The table lists 13 crystals that contain gallium. For each, it gives the formation energy and band gap. All values were calculated with PBE in CP2K.

<table>
<tr><th>crystal</th><th>structure</th><th>formation energy (eV/atom)</th><th>band gap (eV)</th></tr>
<tr><td>GaSb2P3</td><td>P-6m2</td><td>0.23</td><td>0.000</td></tr>
<tr><td>AlGaIn2Sb4</td><td>P3m1</td><td>-0.14</td><td>0.000</td></tr>
<tr><td>Al2Ga2InSb5</td><td>R3m</td><td>-0.16</td><td>0.000</td></tr>
<tr><td>AlGa5Sb6</td><td>Cm</td><td>-0.18</td><td>0.000</td></tr>
<tr><td>GaInSbAs</td><td>Pmm2</td><td>-0.19</td><td>0.000</td></tr>
<tr><td>VGaSb4Se10</td><td>Cm</td><td>-0.24</td><td>0.161</td></tr>
<tr><td>AlGa4AsN6</td><td>P3m1</td><td>-0.35</td><td>0.208</td></tr>
<tr><td>ScGaIn2N4</td><td>P1</td><td>-0.43</td><td>1.084</td></tr>
<tr><td>AlGaPN</td><td>Pc</td><td>-0.47</td><td>0.000</td></tr>
<tr><td>Al2Ga5InP8</td><td>Cm</td><td>-0.47</td><td>1.141</td></tr>
<tr><td>GaInCdO4</td><td>Imma</td><td>-1.50</td><td>1.004</td></tr>
<tr><td>Ga2PbO4</td><td>Ama2</td><td>-1.63</td><td>3.397</td></tr>
<tr><td>Al3Ga4InO12</td><td>P-3m1</td><td>-2.05</td><td>2.161</td></tr>
</table>

The band gap and the formation energy tend to move in opposite directions. A larger band gap usually comes with a lower formation energy. Not every pair fits. VGaSb4Se10 has the larger band gap, 0.161 eV compared with 0.000 eV for AlGaPN. Its formation energy, -0.24 eV/atom, is higher than the -0.47 eV/atom of AlGaPN.